The following values of mean nearest-neighbour distance and energy above the bulk for 9 single layers are calculated, not measured. The calculations used CHGNet 0.3.0+D3(BJ) as implemented in the chgnet package.

| crystal | mean nearest-neighbour distance (Å) | energy above the bulk (J/m²) |
|---|---|---|
| ZrIN | 2.4081 | 0.291 |
| Ta2Mo2O11 | 1.8284 | 0.473 |
| MgI2 | 2.9133 | 0.269 |
| CdBr2 | 2.8080 | 0.203 |
| ZrHfS4 | 2.5486 | 0.354 |
| SnS2 | 2.5869 | 0.356 |
| PbI2 | 3.2447 | 0.187 |
| WMo2S6 | 2.4082 | 0.472 |
| CdCl2 | 2.6679 | 0.155 |

The highest energy above the bulk here belongs to Ta2Mo2O11 (0.473 J/m²), and the lowest to CdCl2 (0.155 J/m²). There is a broad tendency for the mean nearest-neighbour distance to fall as the energy above the bulk rises, with some exceptions. Compare MgI2 and CdCl2: the energy above the bulk is higher for MgI2 (0.269 J/m² as opposed to 0.155 J/m²), yet the mean nearest-neighbour distance of MgI2 is larger, at 2.9133 Å against 2.6679 Å. Among the 3 crystals that contain sulfur, the energy above the bulk averages 0.394 J/m². Among the remaining crystals it averages 0.263 J/m².